Below are PBEsol results for 7 films with (001) faces. The calculations were run in VASP 6.6.1 and give the mean nearest-neighbour distance and density of states near the Fermi level of each crystal.

```
crystal      crystal structure                     film  mean nearest-neighbour distance (Å)  DOS within 0.2 eV of the Fermi level (states/eV per atom)
Co3Se4(001)               C2/m                    5.3 Å                                 2.18                                                      0.864
SbTe2I(001)               Pmma                   17.0 Å                                 2.90                                                      0.253
NiS(001)             rock salt                   14.0 Å                                 2.20                                                      0.792
Au(001)                    fcc                    8.2 Å                                 2.86                                                      0.282
Ag(001)                    fcc                    4.1 Å                                 2.81                                                      0.323
Ta(001)                      –  13 Å, Ta at the surface                                 2.78                                                      0.962
InTe(001)            rock salt                    9.2 Å                                 3.06                                                      0.406
```

The mean nearest-neighbour distance generally decreases with increasing density of states near the Fermi level. This holds for most, though not necessarily all, of the crystals. The trend does not hold for InTe(001) and Au(001). InTe(001) has a higher density of states near the Fermi level than Au(001) (0.406 states/eV per atom and 0.282 states/eV per atom). Its mean nearest-neighbour distance of 3.06 Å is still larger than the 2.86 Å of Au(001). The density of states near the Fermi level of Ta(001) is the highest in this set, at 0.962 states/eV per atom. At the other end, SbTe2I(001) has a density of states near the Fermi level of 0.253 states/eV per atom.